The density of states near the Fermi level and density below were calculated for 17 crystals that contain tin with PBEsol, using VASP.

| crystal | DOS within 0.2 eV of the Fermi level (states/eV per atom) | density (g/cm³) |
|---|---|---|
| SiGeSn2 (P3m1) | 0.1 | 5.07 |
| Zn3Sn2Se4S (Cm) | 0.1 | 6.07 |
| LiMgRhSn (F-43m) | 0.4 | 6.57 |
| Ti4Sn2CN (P-3m1) | 0.6 | 6.58 |
| BaSn3 (P6_3/mmc) | 0.4 | 6.74 |
| YCdSn2 (Amm2) | 0.6 | 7.01 |
| GeSn3Pb4 (P2) | 0.2 | 7.19 |
| Cd3SnO (Pm-3m) | 0.4 | 7.88 |
| In2NiPdSn4 (P-3m1) | 0.4 | 7.98 |
| CdHg2SnTe4 (Pmmm) | 0.4 | 8.49 |
| AgSn (I4_1/amd) | 0.4 | 8.99 |
| AuPtSn8 (C222) | 0.4 | 9.22 |
| NiSn (CsCl type) | 0.6 | 9.37 |
| Ni3Cu3Sn2 (Amm2) | 0.5 | 9.60 |
| CuAg2Sn (Pmmn) | 0.3 | 9.84 |
| Ni3Au3Sn2 (R-3m) | 0.5 | 13.17 |
| Au6HgSn (R-3m) | 0.3 | 17.10 |

The highest density belongs to Au6HgSn at 17.10 g/cm³, the lowest density to SiGeSn2 at 5.07 g/cm³. No clear trend connects density with density of states near the Fermi level in this table. Averaged over the 3 crystals that contain gold, the density is 13.16 g/cm³. For the others it is 7.67 g/cm³. Some of these crystals exist only on paper, and calculations like these cannot tell whether all of them can be made.